## Table of volume per atom and maximum zone-centre phonon frequency without LO shift for crystals of four elements

PET-OMAD-S calculations in UPET give the volume per atom and maximum zone-centre phonon frequency without LO shift shown below for 13 crystals of four elements.

```
crystal,volume per atom (Å³),"max. phonon at Γ, no LO shift (cm⁻¹)"
B5As2PN2 (R3m),10.026,1089.9
ZrTaW2N4 (R-3m),10.485,590.1
Ta2Nb3WC6 (C2/m),10.874,683.3
YSc2InN4 (R-3m),12.262,626.6
NbWSi3Ge (Amm2),14.245,356.1
HfSi3Ge2C2 (P3m1),14.742,794.4
Hf2ZnCuSi4 (P-4m2),15.064,365.6
In2B3As2P3 (R3m),16.757,752.0
Cs2NaScF6 (Fm-3m),17.005,477.4
Mg2Zn3TeS4 (R3m),22.212,383.9
ZrAgTeSe (R3m),22.896,231.8
Sc3Al3Ga2As8 (Cmm2),24.625,361.2
Ca2Mg4Bi3Sb (P3m1),28.989,237.4
```

A larger volume per atom mostly goes with a lower maximum zone-centre phonon frequency without LO shift. This does not hold for HfSi3Ge2C2 and ZrTaW2N4. Although HfSi3Ge2C2 has the larger volume per atom (14.742 Å³ against 10.485 Å³), its maximum zone-centre phonon frequency without LO shift of 794.4 cm⁻¹ is higher than the 590.1 cm⁻¹ of ZrTaW2N4.